Table of mean nearest-neighbour distance, surface energy and density of states near the Fermi level for films with (0001) faces

Calculations with PBE in Quantum ESPRESSO gave the mean nearest-neighbour distance, surface energy and density of states near the Fermi level of 9 films with (0001) faces, which are listed in the table.

| crystal | crystal structure | film | mean nearest-neighbour distance (Å) | surface energy (J/m²) | DOS within 0.2 eV of the Fermi level (states/eV per atom) |
|---|---|---|---|---|---|
| Pd(0001) | P6_3/mmc | 6.8 Å | 2.788 | 1.345 | 2.5 |
| La(0001) | P6_3/mmc | 15.2 Å | 3.651 | 0.689 | 1.7 |
| Zr(0001) | hcp | 12.9 Å | 3.087 | 1.583 | 1.3 |
| Ru(0001) | hcp | 8.5 Å | 2.594 | 2.663 | 1.3 |
| Tc(0001) | hcp | 17.6 Å | 2.622 | 2.223 | 0.9 |
| In(0001) | P6_3/mmc | 19.4 Å | 3.343 | 0.318 | 0.5 |
| Li(0001) | hcp | 7.6 Å | 2.984 | 0.520 | 0.5 |
| Zn3Cu(0001) | P6_3/mmc | 4.3 Å | 2.701 | 0.804 | 0.4 |
| Al3Ni2(0001) | P-3m1 | 4.9 Å | 2.438 | 1.618 | 0.3 |

In most pairs of crystals, the one with the higher surface energy had the smaller mean nearest-neighbour distance. Zr(0001) and Zn3Cu(0001) did not fit this. The surface energy of Zr(0001) was higher (1.583 J/m² against 0.804 J/m²), but its mean nearest-neighbour distance, 3.087 Å, was larger than the 2.701 Å of Zn3Cu(0001). The largest mean nearest-neighbour distance in the table belonged to La(0001) (3.651 Å), the smallest to Al3Ni2(0001) (2.438 Å).